For 7 crystals that contain antimony, we calculated the effective hole mass and band gap with AM05, using VASP. The results are given below. The geometries entering these calculations had been relaxed with r2SCAN. Mean atomic masses are obtained from the formula and are not results of the calculations.

| crystal | structure | hole mass (mₑ) | band gap (eV) | mean atomic mass (u) |
|---|---|---|---|---|
| Zn2Ge2SbP3 | C2 | 0.15 | 0.7 | 61 |
| Na4Mg4Sb3P | Cm | 0.26 | 0.5 | 49 |
| K3SbS4 | I-43m | 1.59 | 2.3 | 46 |
| KNa2SbS4 | I-42m | 1.13 | 2.1 | 42 |
| Na2Mg2SbP | Cm | 0.37 | 0.4 | 41 |
| Na3SbS4 | I-43m | 1.00 | 2.0 | 40 |
| Li3SbS4 | I-43m | 0.74 | 1.9 | 34 |

Of the crystals in the table, K3SbS4 has the largest band gap (2.3 eV) and Na2Mg2SbP the smallest band gap (0.4 eV). The effective hole mass mostly increases together with the band gap. Zn2Ge2SbP3 departs from this trend. Its band gap is larger than that of Na2Mg2SbP (0.7 eV against 0.4 eV), yet its effective hole mass is smaller (0.15 mₑ against 0.37 mₑ). The mean band gap is 2.1 eV among the 4 crystals that contain sulfur and 0.5 eV among the rest. Whether each of these crystals can be synthesised is not established by such calculations. Some of them exist only on paper.